Calculated values only: band gap and electron affinity of 8 films that contain gallium, obtained with GPAW 26.7.0 at the revPBE level. The crystal structures were relaxed beforehand with PBEsol.

| crystal | crystal structure | film | band gap (eV) | electron affinity (eV) |
|---|---|---|---|---|
| Ga2O3(0001) | R-3c | 4.5 Å | 2.50 | 3.51 |
| AlGaS3(100) | C2/m | 7.6 Å | 0.93 | 5.22 |
| Al2GaP3(11-20) | P3m1 | 3.9 Å | 2.19 | 3.51 |
| GaP(110) | zinc blende | 9.6 Å | 1.04 | 4.18 |
| Li3Al2GaO6(100) | C2/m | 4.3 Å | 2.34 | 2.04 |
| AlGa3As2P2(010) | Cm | 9.8 Å | 0.90 | 4.25 |
| Ga2InP3(010) | Imm2 | 5.9 Å | 0.28 | 5.01 |
| AgGaS2(110) | I-42d | 6.0 Å | 1.90 | 4.00 |

Sorting by band gap puts the crystals roughly, but not strictly, in order of falling electron affinity. Not every pair fits. Ga2O3(0001) has 2.50 eV for the band gap and Li3Al2GaO6(100) has 2.34 eV, but the electron affinity of Ga2O3(0001) (3.51 eV) is larger than that of Li3Al2GaO6(100) (2.04 eV).